On the Fermi velocity and density of states near the Fermi level of crystals that contain silver

We calculated the Fermi velocity and density of states near the Fermi level of 13 crystals that contain silver with revPBE, running FLEUR, and the values are set out in the table below. The atomic positions and cells had been relaxed with PBE before the present calculations were made.

| crystal | structure | mean Fermi velocity (×10⁵ m/s) | DOS within 0.2 eV of the Fermi level (states/eV per atom) |
|---|---|---|---|
| AgAu | R-3m | 13.176 | 0.29 |
| Ag2Au | CdI2 type | 12.847 | 0.28 |
| Ga2AgAu | Heusler | 11.630 | 0.36 |
| Ga2Ag | R-3m | 11.157 | 0.33 |
| LiAg2 | CdI2 type | 10.979 | 0.30 |
| LiAg | NiAs type | 10.339 | 0.32 |
| In2Ag | R3m | 9.655 | 0.43 |
| LiAg | I4_1/amd | 8.644 | 0.33 |
| ScInAg2 | Heusler | 6.074 | 0.41 |
| ScAlAg2 | Heusler | 5.991 | 0.41 |
| ScCdAg2 | Heusler | 5.001 | 0.67 |
| MgScAg2 | Heusler | 4.948 | 0.72 |
| CoAg | P-3m1 | 4.803 | 0.59 |

The values of the density of states near the Fermi level spanned the range between Ag2Au, with 0.28 states/eV per atom, and MgScAg2, with 0.72 states/eV per atom. Where the Fermi velocity was higher, the density of states near the Fermi level was mostly lower. This did not hold for Ga2AgAu and LiAg (NiAs type). The Fermi velocity of Ga2AgAu was higher (11.630 ×10⁵ m/s against 10.339 ×10⁵ m/s), while its density of states near the Fermi level was higher (0.36 states/eV per atom against 0.32 states/eV per atom). Splitting the table into the 4 crystals that contain scandium and the rest gave mean values of the density of states near the Fermi level of 0.55 states/eV per atom and 0.36 states/eV per atom, respectively.